# Calculated density and Debye temperature for crystals of space group Pmmm

For 10 crystals of space group Pmmm, we calculated the density and Debye temperature with PET-OMat-S in UPET 0.3.1, and the results are listed in the table.

```
crystal      density (g/cm³)  elastic Debye temperature (K)
CoNiPdPt              13.083                         358.67
TaCoRhRu              13.248                         424.56
TaNbAl12W2             6.426                         457.26
HfCrGa4                8.459                         250.23
InCuAu2               13.596                         155.89
Hf2TiNbSi4             7.647                         323.47
Ta2Ni3Ru3             12.856                         412.55
NbVW2Si4Ge4            8.636                         514.98
GaNi2Cu2Ag3            9.412                         282.95
NiIr                  16.198                         384.67
```

Sorting the table by Debye temperature does not put the density in any recognisable order. Averaged over the 3 crystals that contain niobium, the Debye temperature is 431.90 K, compared with 324.22 K for the remaining ones. The Debye temperature runs from 155.89 K for InCuAu2 up to 514.98 K for NbVW2Si4Ge4.